## Calculated work function and density of states near the Fermi level of films with (001) faces

The work function and density of states near the Fermi level listed here for 14 films with (001) faces are calculated values. We obtained them with PBEsol in GPAW 26.7.0.

| crystal | crystal structure | film | work function (eV) | DOS within 0.2 eV of the Fermi level (states/eV per atom) |
|---|---|---|---|---|
| Hf2Au(001) | – | 12 Å, Hf at the surface | 4.127 | 1.40 |
| CoPd(001) | – | 9 Å, Pd at the surface | 4.896 | 1.27 |
| FeCo4(001) | C2/m | 5.3 Å | 4.654 | 1.10 |
| Ti2VSi2Ge(001) | – | 9 Å, V at the surface | 4.430 | 0.95 |
| Ti3Au4Pd2(001) | – | 13 Å, Pd at the surface | 4.952 | 0.87 |
| Hf2TiN3(001) | Immm | 4.7 Å | 3.658 | 0.74 |
| ZrVP(001) | Pnma | 15.6 Å | 3.879 | 0.67 |
| ReTe2(001) | – | 13 Å, Te at the surface | 4.625 | 0.60 |
| Mg2TiAl3Cu2(001) | – | 14 Å, Ti at the surface | 3.035 | 0.57 |
| CoPdSi2(001) | P2_1 | 4.6 Å | 4.788 | 0.52 |
| TaP4(001) | C2/c | 11.1 Å | 4.908 | 0.39 |
| NbC(001) | rock salt | 11.1 Å | 3.776 | 0.36 |
| Al9Pt2(001) | P2_1/c | 13.2 Å | 4.413 | 0.31 |
| Cu2Au3(001) | – | 7 Å, Cu at the surface | 4.613 | 0.31 |

With work functions of 4.654 eV and 4.613 eV, FeCo4(001) and Cu2Au3(001) are nearly alike in this respect. Their densities of states near the Fermi level, however, are 1.10 states/eV per atom and 0.31 states/eV per atom. Knowing the work function of a crystal in this table tells you little about its density of states near the Fermi level. On average, the density of states near the Fermi level is 0.96 states/eV per atom for the 3 crystals that contain cobalt, and 0.65 states/eV per atom for the rest.